The table lists the band gap and effective hole mass of 8 crystals that contain magnesium, as calculated with PBEsol+U in VASP 6.6.1. Prior to these calculations, all structures were relaxed with PBEsol.

```json
[
  {"crystal": "MgTi2NiO6 (R3)", "band gap (eV)": 3.264, "hole mass (mₑ)": 1.81},
  {"crystal": "MgTiO3 (Imma)", "band gap (eV)": 2.530, "hole mass (mₑ)": 1.01},
  {"crystal": "MgAl2Se4 (spinel)", "band gap (eV)": 1.694, "hole mass (mₑ)": 0.62},
  {"crystal": "MgZnAl4Se8 (F-43m)", "band gap (eV)": 1.668, "hole mass (mₑ)": 0.57},
  {"crystal": "Mg3Zn2CdSe3S3 (P31m)", "band gap (eV)": 1.923, "hole mass (mₑ)": 0.37},
  {"crystal": "MgZnCd2Te2Se2 (P1)", "band gap (eV)": 1.121, "hole mass (mₑ)": 0.24},
  {"crystal": "MgZnCd2Te4 (I-4)", "band gap (eV)": 1.258, "hole mass (mₑ)": 0.23},
  {"crystal": "MgZnHgTe3 (Imm2)", "band gap (eV)": 0.735, "hole mass (mₑ)": 0.18}
]
```

The smallest band gap was calculated for MgZnHgTe3 and the largest for MgTi2NiO6, with values of 0.735 eV and 3.264 eV respectively. Crystals with a larger band gap tend to have a larger effective hole mass as well. This tendency is not followed by Mg3Zn2CdSe3S3 and MgAl2Se4. Although Mg3Zn2CdSe3S3 has the larger band gap (1.923 eV, compared with 1.694 eV for MgAl2Se4), its effective hole mass of 0.37 mₑ is smaller than the 0.62 mₑ of MgAl2Se4.